# The maximum atomic spin moments of crystals of space group Pbcn

Using VASP and r2SCAN, we calculated the maximum atomic spin moments for 8 crystals of space group Pbcn, and the table shows the results. The crystal structures were relaxed beforehand with PBE+U, a different method from the one used for these values. The average atomic mass comes from the chemical formula rather than from the calculations.

| crystal | max. spin moment of an atom (μB) | mean atomic mass (u) |
|---|---|---|
| LiMnF4 | 3.78 | 22.98 |
| NaCoF4 | 3.20 | 26.32 |
| FeCuF4 | 3.86 | 32.56 |
| NbVO4 | 1.72 | 34.64 |
| MnAgF4 | 3.82 | 39.80 |
| InNiF4 | 1.71 | 41.58 |
| Rb2MnO2 | 4.33 | 51.57 |
| CoHgF4 | 2.76 | 55.92 |

In this set, the maximum atomic spin moment does not follow the mean atomic mass in any obvious way. Of all the crystals here, Rb2MnO2 has the largest maximum atomic spin moment (4.33 μB) and InNiF4 the smallest (1.71 μB). Split the table in two. The 3 crystals that contain manganese average 3.98 μB in maximum atomic spin moment, the others 2.65 μB.